Densities of states near the Fermi level of crystals of space group P4/m

Values of densities of states near the Fermi level for 6 crystals of space group P4/m follow. They were calculated with PBE in GPAW. The crystal structures had been relaxed with PBEsol before these calculations. Unlike the other columns, the mean atomic mass is taken from the formula.

```
crystal	mean atomic mass (u)	DOS within 0.2 eV of the Fermi level (states/eV per atom)
Li2NbBiSe6	79	0.35
LaScB4C4	28	0.20
LaYB4C4	32	0.19
CaTaB4C4	31	0.15
CaTiB4C4	18	0.13
SrScB4C4	22	0.12
```

Mean atomic mass and density of states near the Fermi level tend to rise together. Compared with LaScB4C4, LaYB4C4 has the higher mean atomic mass (32 u against 28 u), yet its density of states near the Fermi level of 0.19 states/eV per atom is lower than the 0.20 states/eV per atom of LaScB4C4.

Calculations of this kind cannot tell whether each crystal can be made, and some of them exist only on paper.